### Computed maximum gap near the Fermi level and maximum shift of a host atom for point defects in crystals that contain germanium

Take 11 point defects in crystals that contain germanium. Their maximum gap near the Fermi level and maximum shift of a host atom, as listed below, were obtained from r2SCAN calculations in VASP.

```
crystal     crystal structure                                               defect  max. gap near the Fermi level (eV)  max. shift of a host atom (Å)
Si3Ge4Sn3                  Cm    Ge-on-Sn antisite (site 2 of 3), cell of 30 atoms                                 0.4                           0.14
Si5GeSn2                 Cmm2                  Si-on-Sn antisite, cell of 32 atoms                                 0.4                           0.18
Ge3SnSe3S                 R3m  Ge vacancy (next to 3 S and 3 Se), cell of 31 atoms                                 0.5                           0.53
Ge4Te3S                    Pm  Ge vacancy (next to 2 S and 2 Te), cell of 31 atoms                                 0.6                           0.85
GeSnTeSe                  R3m                         Sn vacancy, cell of 27 atoms                                 0.7                           0.22
ZnGeP2                  I-42d                   P-on-Ge antisite, cell of 32 atoms                                 1.0                           0.06
Mg2SiGeO6                  Cm           Mg vacancy (4-fold site), cell of 29 atoms                                 1.1                           0.71
Si3Ge3N8                   C2            N vacancy (site 3 of 4), cell of 27 atoms                                 1.2                           0.28
YTaGe2O8                I-4m2           Ge vacancy (site 2 of 2), cell of 35 atoms                                 2.3                           0.32
Zn2Si2GeO8               C2/m                         Si vacancy, cell of 25 atoms                                 2.5                           0.32
SiGe3O8                  C2/m    Si-on-Ge antisite (site 2 of 2), cell of 36 atoms                                 3.1                           0.09
```

Now compare the maximum gap near the Fermi level with the maximum shift of a host atom. In this table there is no clear relation between them. The Ge vacancy in Ge4Te3S has the largest maximum shift of a host atom here, 0.85 Å. The P-on-Ge antisite in ZnGeP2 has the smallest, 0.06 Å.